Crystals of three elements and their density and volume per atom

This page gathers density and volume per atom for 11 crystals of three elements. None of these numbers are measured. They come from PBEsol calculations run in VASP. Unlike the other columns, the mean atomic mass is taken from the formula and not from the calculations.

| crystal | structure | density (g/cm³) | volume per atom (Å³) | mean atomic mass (u) |
|---|---|---|---|---|
| MgTaN2 | P4/mmm | 9.6 | 10.1 | 58 |
| AlCuRh2 | Pmm2 | 9.4 | 13.1 | 74 |
| CrNiAs2 | P-3m1 | 7.5 | 14.3 | 65 |
| VSb3N5 | Cm | 5.9 | 15.2 | 54 |
| GaAgSe2 | P-4m2 | 5.7 | 24.3 | 84 |
| Al3GaTe4 | I422 | 5.2 | 26.4 | 83 |
| LiFeO2 | C2/m | 4.6 | 8.5 | 24 |
| Al5Sb3As2 | R3m | 4.0 | 26.7 | 65 |
| Mg2ZnO3 | P6_3mc | 3.8 | 11.9 | 27 |
| Si4GeC3 | P6_3mc | 3.7 | 12.6 | 28 |
| ScAlN2 | Cmmm | 3.2 | 12.8 | 25 |

On the whole, a larger volume per atom goes with a higher mean atomic mass in this table. Expect some exceptions. The tendency does not hold for ScAlN2 and MgTaN2. The volume per atom of ScAlN2 is 12.8 Å³ and that of MgTaN2 is 10.1 Å³, but the mean atomic mass of ScAlN2 (25 u) is lower than that of MgTaN2 (58 u). Averaged over the 4 crystals that contain aluminium, the volume per atom is 19.8 Å³, compared with 13.8 Å³ for the rest.